Using VASP with r2SCAN, we computed the substitution energy and maximum gap near the Fermi level of 17 point defects in crystals that contain cadmium. The table gives the values.

```
crystal      crystal structure                      defect  substitution energy (eV)  max. gap near the Fermi level (eV)
CdSe                  wurtzite  Pd-doped, cell of 36 atoms                     2.417                               0.205
CdS                  rock salt  Mn-doped, cell of 32 atoms                    -0.608                               0.348
Cd3TeSe2                  P3m1   S-doped, cell of 54 atoms                     0.014                               0.536
CdHgS2                  Pna2_1   P-doped, cell of 32 atoms                     2.027                               0.634
Cd2TeSe                    R3m   P-doped, cell of 28 atoms                     2.055                               0.808
Zn3Cd3TeSe5               P3m1  Cl-doped, cell of 36 atoms                     1.055                               0.835
CdGeP2                   I-42d  Se-doped, cell of 32 atoms                     0.409                               0.908
CdP2                    Pna2_1  Sn-doped, cell of 24 atoms                     1.422                               0.972
Zn2Cd4Se3S3               P3m1   I-doped, cell of 36 atoms                     1.692                               1.005
Cd2Si2As3P                  C2  Se-doped, cell of 32 atoms                     0.763                               1.046
Zn2CdHgS4                 P3m1  Mn-doped, cell of 32 atoms                    -0.346                               1.157
CdTe                  wurtzite  Zn-doped, cell of 36 atoms                     0.073                               1.220
CdAg2SiS4               Pmn2_1  Cl-doped, cell of 32 atoms                     1.272                               1.367
Y2CdS4                  spinel  Bi-doped, cell of 28 atoms                     2.257                               1.735
Mg3Zn2CdO6                P31m  Ga-doped, cell of 36 atoms                    -0.174                               1.765
MgZn2Cd2S5                 R3m  Te-doped, cell of 40 atoms                     1.701                               1.960
Ca3CdO4                   Cmmm  Cl-doped, cell of 32 atoms                     4.076                               2.826
```

Cl-doped Ca3CdO4 came out with the largest maximum gap near the Fermi level, 2.826 eV, while Pd-doped CdSe had the smallest maximum gap near the Fermi level, 0.205 eV. The maximum gap near the Fermi level did not follow the substitution energy in any clear way here. The 5 crystals that contain selenium had a mean maximum gap near the Fermi level of 0.678 eV, the others one of 1.328 eV.